# Volume per atom and density of crystals that contain nitrogen

Below are volume per atom and density of 14 crystals that contain nitrogen. We calculated them with UPET at the PET-OMat-S+D3(BJ) level. The mean atomic mass is not a calculated result. It follows from the formula.

```
crystal,structure,mean atomic mass (u),volume per atom (Å³),density (g/cm³)
LaLu3N4,Pm-3m,90.0,14.5,10.316
Hf2N2O,I4/mmm,80.2,17.2,7.754
HfBrN,Pmmn,90.8,20.9,7.206
Ga7InN8,P3m1,44.7,12.0,6.185
Sc3AlIn2N6,P2/m,39.6,11.2,5.852
YAlIn2N4,Ama2,50.2,14.8,5.645
Sc3InN4,P2/m,38.2,11.6,5.471
ScAl2Ga2N5,C2/m,30.8,9.4,5.463
Ge5SnN8,Pm,42.4,13.1,5.371
YSc2GaN4,I-4m2,38.1,11.8,5.350
Y2Sc3Al3N8,Cm,31.6,11.2,4.676
ScAl5N6,C2/m,22.0,8.7,4.177
B5SbN6,Amm2,21.7,10.3,3.476
Al3BN4,Cmc2_1,18.5,9.1,3.355
```

Of all entries, LaLu3N4 has the highest density, 10.316 g/cm³. Al3BN4 has the lowest one, 3.355 g/cm³. Where the mean atomic mass is higher, the density is usually higher too.

Compare Ge5SnN8 (mean atomic mass 42.4 u, density 5.371 g/cm³) with Sc3InN4 (mean atomic mass 38.2 u, density 5.471 g/cm³). Here the crystal with the higher mean atomic mass has the lower density. To get density, divide the mean atomic mass by the volume per atom. The mass is in u and the volume in Å³. Multiplying by 1.6605 turns this into g/cm³. LaLu3N4 and HfBrN have nearly the same mean atomic mass, 90.0 u and 90.8 u. Their density differs clearly: 10.316 g/cm³ against 7.206 g/cm³.